## Computed maximum atomic spin moment and maximum gap near the Fermi level of selected point defects in crystals that contain aluminium

The following 10 point defects in crystals that contain aluminium were calculated with LDA, using Quantum ESPRESSO. For each crystal the table shows the maximum atomic spin moment and maximum gap near the Fermi level.

```
crystal     crystal structure                                      defect  max. spin moment of an atom (μB)  max. gap near the Fermi level (eV)
La2AlGaO6                C2/m                Ga vacancy, cell of 39 atoms                              0.24                                 3.8
LiAlO2                   R-3m            F interstitial, cell of 29 atoms                              0.42                                 5.1
Mg2AlGa3O8               Imm2                Mg vacancy, cell of 27 atoms                              0.31                                 2.8
AlBN2                       –           Zn-doped, sheet, cell of 32 atoms                              0.13                                 3.3
YScAl2O6                   R3                  Ge-doped, cell of 40 atoms                              0.14                                 2.7
NbAlO4                   Cmmm                   F-doped, cell of 24 atoms                              0.15                                 1.2
ScAlN2                    R3m                   C-doped, cell of 28 atoms                              0.44                                 1.7
AlIn3O6                    R3  In vacancy (site 3 of 3), cell of 39 atoms                              0.31                                 1.9
AlGaIn2O6               P-6m2                  Zn-doped, cell of 40 atoms                              0.12                                 1.8
ScAlO3                    R3c                  Sn-doped, cell of 40 atoms                              0.11                                 3.5
```

We see no clear trend connecting the maximum gap near the Fermi level to the maximum atomic spin moment here. The maximum gap near the Fermi level is largest for the F interstitial in LiAlO2 (5.1 eV) and smallest for F-doped NbAlO4 (1.2 eV).